Computed distance to the site's neighbours and change in volume per atom for point defects in crystals that contain sulfur

This table gives calculated distance to the site's neighbours and change in volume per atom for 8 point defects in crystals that contain sulfur. The calculations used r2SCAN and were run in VASP.

| crystal | crystal structure | defect | mean distance to neighbours (Å) | change in volume (%) |
|---|---|---|---|---|
| Sn2Pb2SeS3 | R3m | P-doped, cell of 32 atoms | 2.8403 | −1.8 |
| Sn4Se3S5 | R3m | 12.5% Sb | 2.6971 | 0.3 |
| CoSbS | P2_13 | Cl-doped, cell of 24 atoms | 2.4832 | 1.3 |
| Ni3S4 | Fd-3m | Mn-doped, cell of 28 atoms | 2.0982 | −0.2 |
| HgS | zinc blende | 6.25% Pb | 2.8108 | 1.8 |
| Zr2Sn2Se3S5 | Cm | P-doped, cell of 24 atoms | 2.5934 | −0.6 |
| CdS | zinc blende | W-doped, cell of 32 atoms | 2.3303 | −0.9 |
| PdS | P4_2/m | Sb-doped, cell of 32 atoms | 2.5506 | 2.2 |

Among these crystals, Sb-doped PdS shows the largest change in volume per atom (2.2 %), while P-doped Sn2Pb2SeS3 shows the smallest (−1.8 %). Within this set, the distance to the site's neighbours does not follow the change in volume per atom in any recognizable way. Averaged over the 3 crystals that contain selenium, the change in volume per atom is −0.7 %. The remaining crystals give a mean of 0.8 %.